Calculated mean nearest-neighbour distance and elastic constant C12 of crystals that contain copper

For 10 crystals that contain copper we ran EAM calculations in LAMMPS 22 Jul 2025. The table shows the resulting mean nearest-neighbour distance and elastic constant C12.

```
crystal,structure,mean nearest-neighbour distance (Å),C12 (GPa)
Ni2CuPt12,I4/m,2.6811,223.4
TiCu2Au,F-43m,2.6919,110.7
Co3NiCu8Ag4,P3m1,2.5691,111.7
Co2NiCu,R3m,2.5001,114.2
Co3Ni3Cu2,P4mm,2.5089,142.0
Al2CoCu2,R3m,2.5920,60.5
TaCu,R-3m,2.7001,108.3
AlNiCu2,P3m1,2.5462,61.4
Co2NiCu3,P4/mmm,2.5162,59.9
AlCu8,I4/mmm,2.5508,70.7
```

We do not see any clear link between mean nearest-neighbour distance and elastic constant C12 for these crystals. Ni2CuPt12 comes out on top in elastic constant C12, at 223.4 GPa, while Co2NiCu3 sits at the bottom with 59.9 GPa.